## Calculated density of states near the Fermi level and volume per atom for elemental crystals

This page lists the density of states near the Fermi level and volume per atom of 15 elemental crystals. I calculated all values with vdW-DF-cx in SIESTA.

```json
[
  {"crystal": "Ag (P6_3/mmc)", "DOS within 0.2 eV of the Fermi level (states/eV per atom)": 0.27, "volume per atom (Å³)": 17.006},
  {"crystal": "Cu (fcc)", "DOS within 0.2 eV of the Fermi level (states/eV per atom)": 0.29, "volume per atom (Å³)": 11.482},
  {"crystal": "Cu (R-3m)", "DOS within 0.2 eV of the Fermi level (states/eV per atom)": 0.29, "volume per atom (Å³)": 11.421},
  {"crystal": "Cu (P6_3/mmc)", "DOS within 0.2 eV of the Fermi level (states/eV per atom)": 0.30, "volume per atom (Å³)": 11.413},
  {"crystal": "Cu (bcc)", "DOS within 0.2 eV of the Fermi level (states/eV per atom)": 0.30, "volume per atom (Å³)": 11.476},
  {"crystal": "Cd (fcc)", "DOS within 0.2 eV of the Fermi level (states/eV per atom)": 0.35, "volume per atom (Å³)": 21.114},
  {"crystal": "Cd (bcc)", "DOS within 0.2 eV of the Fermi level (states/eV per atom)": 0.40, "volume per atom (Å³)": 21.684},
  {"crystal": "Sn (I4_1/amd)", "DOS within 0.2 eV of the Fermi level (states/eV per atom)": 0.48, "volume per atom (Å³)": 27.946},
  {"crystal": "Os (hcp)", "DOS within 0.2 eV of the Fermi level (states/eV per atom)": 0.60, "volume per atom (Å³)": 14.019},
  {"crystal": "Ir (fcc)", "DOS within 0.2 eV of the Fermi level (states/eV per atom)": 0.91, "volume per atom (Å³)": 14.193},
  {"crystal": "Co (P6_3/mmc)", "DOS within 0.2 eV of the Fermi level (states/eV per atom)": 0.91, "volume per atom (Å³)": 10.520},
  {"crystal": "W (fcc)", "DOS within 0.2 eV of the Fermi level (states/eV per atom)": 1.30, "volume per atom (Å³)": 16.180},
  {"crystal": "Rh (P6_3/mmc)", "DOS within 0.2 eV of the Fermi level (states/eV per atom)": 1.50, "volume per atom (Å³)": 13.714},
  {"crystal": "Pd (fcc)", "DOS within 0.2 eV of the Fermi level (states/eV per atom)": 2.13, "volume per atom (Å³)": 14.604},
  {"crystal": "Ti (bcc)", "DOS within 0.2 eV of the Fermi level (states/eV per atom)": 2.20, "volume per atom (Å³)": 16.794}
]
```

Volume per atom ranges from 10.520 Å³ for Co up to 27.946 Å³ for Sn. Density of states near the Fermi level does not follow volume per atom in any obvious way in these data. The 4 crystals that contain copper have a mean volume per atom of 11.448 Å³. The others average 17.070 Å³. I would not tell Ag and Ti apart by volume per atom (17.006 Å³ and 16.794 Å³), but their density of states near the Fermi level values, 0.27 states/eV per atom and 2.20 states/eV per atom, differ clearly.